Log entry: band gaps of crystals of space group P-3m1 that contain oxygen

The numbers in this table are calculated, not measured: band gaps for 11 crystals of space group P-3m1 that contain oxygen, from PBE runs in VASP 6.6.1. The structures used here were relaxed with PBEsol first. Mean atomic mass is worked out from the formula, not computed in the runs. Expect the PBE band gaps to be smaller than measured ones, as they usually are.

```
crystal	band gap (eV)	mean atomic mass (u)
TiSnO4	2.49	38.43
TiSiO4	3.34	23.32
Ti4In2BO	0.00	55.99
ZrSiO4	3.98	30.55
Ba3ZrNb2O9	0.00	55.53
Sc2O3	3.48	27.58
Mg2SiO4	4.80	20.10
TiGeO4	2.91	30.75
SnSiO4	1.83	35.13
SiGeO4	3.84	27.45
Ba5Ta2Nb2O15	3.22	61.43
```

The band gap drops steadily down the group: TiSiO4 3.34 eV, TiGeO4 2.91 eV, TiSnO4 2.49 eV. On the whole, crystals with a larger band gap have a lower mean atomic mass, though not every pair follows this. Not every pair follows it. For ZrSiO4 the band gap is 3.98 eV and for TiSiO4 it is 3.34 eV, but the mean atomic mass of ZrSiO4 (30.55 u) is higher than that of TiSiO4 (23.32 u). Among the crystals, 5 contain silicon. Their mean band gap is 3.56 eV, against 2.02 eV for the remaining ones.